**Lattice parameter a and elastic constant C44 of crystals of space group Pm-3m that contain nitrogen**

The table lists the lattice parameter a and elastic constant C44 of 6 crystals of space group Pm-3m that contain nitrogen, which we calculate with SevenNet-l3i5 in SevenNet.

```json
[
  {"crystal": "Y3TiN4", "a (Å)": 4.7746, "C44 (GPa)": 106},
  {"crystal": "Ca3BiN", "a (Å)": 4.9178, "C44 (GPa)": 36},
  {"crystal": "Ti4C3N", "a (Å)": 4.3237, "C44 (GPa)": 156},
  {"crystal": "Sc3AlN4", "a (Å)": 4.4387, "C44 (GPa)": 152},
  {"crystal": "Ca3AsN", "a (Å)": 4.7679, "C44 (GPa)": 37},
  {"crystal": "Ca3SbN", "a (Å)": 4.8746, "C44 (GPa)": 38}
]
```

The elastic constant C44 mostly decreases as the lattice parameter a increases: a larger lattice parameter a usually comes with a lower elastic constant C44. Compared with Ca3AsN, Y3TiN4 has a larger lattice parameter a (4.7746 Å against 4.7679 Å) but a higher elastic constant C44 (106 GPa against 37 GPa), contrary to the trend. The elastic constant C44 separates Y3TiN4 (106 GPa) clearly from Ca3AsN (37 GPa), even though their values of lattice parameter a are nearly equal at 4.7746 Å and 4.7679 Å.